The calculations used PBE as implemented in VASP 6.6.1. They were carried out for 10 crystals that contain silver. The table gives the resulting density and volume per atom. The mean atomic mass was taken from the formula. The calculations do not affect it. With PBE, volumes are usually slightly overestimated. This makes densities slightly too low.

| crystal | structure | density (g/cm³) | mean atomic mass (u) | volume per atom (Å³) |
|---|---|---|---|---|
| NaTa2Ag3Sb2O12 | R3 | 7.74 | 57.2 | 12.26 |
| Na3Ag2Cl5 | R-3m | 3.39 | 46.2 | 22.63 |
| TiAl2Ag | P3m1 | 5.18 | 52.4 | 16.81 |
| Ag2Te | F-43m | 7.77 | 114.4 | 24.46 |
| CuAgGeS3 | Cm | 4.53 | 56.7 | 20.80 |
| LuAg | CsCl type | 10.39 | 141.4 | 22.60 |
| Al5CuAg | P-6m2 | 4.55 | 43.8 | 15.96 |
| CuAgBi2 | Immm | 9.86 | 147.3 | 24.82 |
| AgAu5 | P2/m | 16.88 | 182.1 | 17.91 |
| Na4Tl3Ag | P-4m2 | 6.40 | 101.6 | 26.35 |

The density ranges from 3.39 g/cm³ for Na3Ag2Cl5 to 16.88 g/cm³ for AgAu5. Where the mean atomic mass is higher, the density is mostly higher too. Compare Na3Ag2Cl5 with Al5CuAg. Na3Ag2Cl5 has the higher mean atomic mass of the two, 46.2 u against 43.8 u. Its density is still lower, 3.39 g/cm³ against 4.55 g/cm³. This pair is an exception. The volume per atom of Na3Ag2Cl5 is 22.63 Å³. For Al5CuAg it is 15.96 Å³. This difference outweighs the heavier atoms of Na3Ag2Cl5. As a result, Na3Ag2Cl5 is less dense than Al5CuAg.